Results for crystals of space group P-3m1: formation energy and elastic constant C44

We calculated the formation energy and elastic constant C44 of 8 crystals of space group P-3m1 with SevenNet-l3i5, using SevenNet. The values are collected below.

```json
[
  {"crystal": "KTlI2", "formation energy (eV/atom)": -1.1820, "C44 (GPa)": 7.3},
  {"crystal": "ZrAlN2", "formation energy (eV/atom)": -1.0190, "C44 (GPa)": 35.9},
  {"crystal": "LaTiAl2O6", "formation energy (eV/atom)": -2.8889, "C44 (GPa)": 109.1},
  {"crystal": "ZrCrSb2", "formation energy (eV/atom)": -0.3123, "C44 (GPa)": 65.2},
  {"crystal": "CoCu3Sn4", "formation energy (eV/atom)": -0.0152, "C44 (GPa)": 37.2},
  {"crystal": "Ga3Te2S", "formation energy (eV/atom)": -0.2402, "C44 (GPa)": 19.9},
  {"crystal": "KTlBr2", "formation energy (eV/atom)": -1.3965, "C44 (GPa)": 8.4},
  {"crystal": "KTlCl2", "formation energy (eV/atom)": -1.5168, "C44 (GPa)": 8.3}
]
```

In this set, the formation energy does not follow the elastic constant C44 in any clear way. At the two ends of the formation energy range are CoCu3Sn4, with -0.0152 eV/atom, and LaTiAl2O6, with -2.8889 eV/atom. Replacing the element by the next one down its group raises the formation energy every time: KTlCl2 -1.5168 eV/atom, KTlBr2 -1.3965 eV/atom, KTlI2 -1.1820 eV/atom.